# How crystals that contain selenium compare in formation energy and c-axis Drude plasma energy

Here are 8 crystals that contain selenium, each with its formation energy and c-axis Drude plasma energy. The numbers come from calculations with PBE+D3(BJ), run in GPAW.

| crystal | structure | formation energy (eV/atom) | c-axis Drude plasma energy (eV) |
|---|---|---|---|
| PdTeSe | P3m1 | -0.335 | 4.90 |
| PtTeSe | P3m1 | -0.383 | 3.68 |
| TaSe2 | CdI2 type | -0.799 | 3.05 |
| PtSe2 | CdI2 type | -0.372 | 2.73 |
| NbSe2 | R-3m | -0.826 | 2.33 |
| TiSe2 | CdI2 type | -1.123 | 2.18 |
| NbSe2 | R3m | -0.861 | 2.11 |
| TaSe2 | P6_3/mmc | -0.809 | 1.30 |

PdTeSe has the highest c-axis Drude plasma energy in the table. The lowest belongs to TaSe2 (P6_3/mmc). As a rule, the formation energy is higher where the c-axis Drude plasma energy is higher. TiSe2 and TaSe2 (P6_3/mmc) go against this tendency. TiSe2 has the higher c-axis Drude plasma energy, 2.18 eV against 1.30 eV. Yet its formation energy is lower, -1.123 eV/atom against -0.809 eV/atom.